For 12 crystals of space group P-4m2, band gap, mean nearest-neighbour distance and lattice parameter c were computed with PBE+rVV10L, using VASP, and are collected below. The mean atomic mass follows from the formula alone and is not an output of the runs.

| crystal | band gap (eV) | mean nearest-neighbour distance (Å) | c (Å) | mean atomic mass (u) |
|---|---|---|---|---|
| ZrHfO4 | 4.243 | 2.073 | 5.216 | 55.62 |
| LuTaN2F2 | 2.239 | 2.068 | 5.462 | 70.32 |
| MgZnO2 | 1.847 | 1.985 | 4.531 | 30.42 |
| HfSnO4 | 1.781 | 2.050 | 5.349 | 60.20 |
| KMgScN2 | 1.430 | 2.310 | 6.255 | 27.27 |
| LuNbO4 | 1.427 | 2.076 | 5.369 | 55.31 |
| Ga2AsP | 0.881 | 2.410 | 5.599 | 61.34 |
| LuSbN2F2 | 0.372 | 2.105 | 5.709 | 60.46 |
| In2AsP | 0.000 | 2.602 | 6.045 | 83.88 |
| HfNbO4 | 0.000 | 2.063 | 5.126 | 55.90 |
| ZnGeAs2 | 0.000 | 2.456 | 5.718 | 71.96 |
| Li2MnCoP2 | 0.000 | 2.345 | 5.863 | 31.62 |

Looking down the mean nearest-neighbour distance column, the values run from 1.985 Å for MgZnO2 to 2.602 Å for In2AsP. Set side by side, mean nearest-neighbour distance and lattice parameter c mostly move in the same direction, a larger mean nearest-neighbour distance going with a larger lattice parameter c. Not every pair follows the tendency. The mean nearest-neighbour distance of ZnGeAs2 is larger than that of KMgScN2 (2.456 Å versus 2.310 Å), while its lattice parameter c of 5.718 Å is smaller than the 6.255 Å of KMgScN2.